Values of work function, density of states near the Fermi level and net spin moment per atom for 6 films with (11-20) faces follow. They were calculated with PBEsol in VASP. Structures were relaxed beforehand with PBE.

| crystal | crystal structure | film | work function (eV) | DOS within 0.2 eV of the Fermi level (states/eV per atom) | net moment per atom (μB) |
|---|---|---|---|---|---|
| CdNiSe2(11-20) | R3m | 6.1 Å | 5.07 | 0.813 | 0.148 |
| Ni2Au5Pd3(11-20) | – | 7 Å, Ni at the surface | 5.07 | 0.935 | 0.215 |
| Co2Pt3Ir(11-20) | – | 8 Å, Ir at the surface | 5.26 | 1.354 | 0.908 |
| FeSb(11-20) | NiAs type | 8.0 Å | 4.54 | 1.363 | 0.956 |
| CoRh(11-20) | WC type | 8.0 Å | 4.51 | 1.474 | 1.338 |
| NiPd(11-20) | R-3m | 5.4 Å | 4.81 | 1.841 | 0.575 |

In most cases a crystal with a higher density of states near the Fermi level also has a larger net spin moment per atom. Compared with FeSb(11-20), NiPd(11-20) has the higher density of states near the Fermi level (1.841 states/eV per atom against 1.363 states/eV per atom), yet its net spin moment per atom of 0.575 μB is smaller than the 0.956 μB of FeSb(11-20). At 1.841 states/eV per atom, the density of states near the Fermi level of NiPd(11-20) is the highest density of states near the Fermi level in the table. At 0.813 states/eV per atom, that of CdNiSe2(11-20) is the lowest density of states near the Fermi level.